For 10 crystals of space group P4/mmm the table gives elastic constant C13, elastic constant C44 and elastic constant C33, each value calculated at the LDA level with Quantum ESPRESSO.

\begin{tabular}{lrrr}
\hline
crystal & C13 (GPa) & C44 (GPa) & C33 (GPa) \\
\hline
BaScO2F & 64.15 & 67 & 275.3 \\
ZrGe2SnO6 & 95.81 & 53 & 345.8 \\
Ta2PtW & 249.67 & 115 & 349.6 \\
ScGaN2 & 138.48 & 159 & 365.0 \\
PtWMo2 & 263.67 & 202 & 409.9 \\
ScAlN2 & 136.86 & 208 & 424.8 \\
TiAlN2 & 163.02 & 202 & 493.3 \\
Zr2CN & 112.69 & 167 & 571.5 \\
Hf2CN & 114.12 & 186 & 634.0 \\
Ti2CN & 131.62 & 205 & 642.6 \\
\hline
\end{tabular}

- The elastic constant C33 and the elastic constant C44 go the same way on the whole, in that the higher the one, the higher the other, as a rule rather than without fail.
- The tendency does not hold for every pair. Hf2CN has the higher elastic constant C33 (634.0 GPa against 424.8 GPa for ScAlN2), yet its elastic constant C44 of 186 GPa is lower than that of ScAlN2, at 208 GPa.
- Comparing Zr2CN with PtWMo2 gives another case that breaks the pattern, since Zr2CN has the higher elastic constant C33, 571.5 GPa compared with 409.9 GPa, and yet its elastic constant C44 of 167 GPa is lower than the 202 GPa of PtWMo2.
- The series Ti2CN 642.6 GPa, Zr2CN 571.5 GPa, Hf2CN 634.0 GPa swaps a single element for the next one down its group, yet the elastic constant C33 follows no steady direction.
- Of all the crystals here, the elastic constant C33 is highest for Ti2CN (642.6 GPa) and lowest for BaScO2F (275.3 GPa).
- The mean elastic constant C33 is 616.0 GPa for the 3 crystals that contain carbon and 380.5 GPa for all the rest.